Calculated ionisation energy and minimum direct gap for sheets that contain selenium

Here are calculated ionisation energy and minimum direct gap for 8 sheets that contain selenium. The calculations were done with SCAN in VASP. The crystal structures were relaxed with PBEsol before these calculations.

| crystal | ionisation energy (eV) | minimum direct gap (eV) |
|---|---|---|
| GeSnSe4 | 5.986 | 0.6 |
| BiSbSe3 | 5.710 | 1.0 |
| PdPtSe2S2 | 5.534 | 1.7 |
| WMoSe4 | 5.376 | 1.7 |
| W2MoSe6 | 5.338 | 1.7 |
| Ge2SeS | 4.434 | 1.2 |
| Sn2SeS | 4.363 | 1.2 |
| SnSe | 4.226 | 0.9 |

Knowing the ionisation energy of a crystal here tells you little about its minimum direct gap.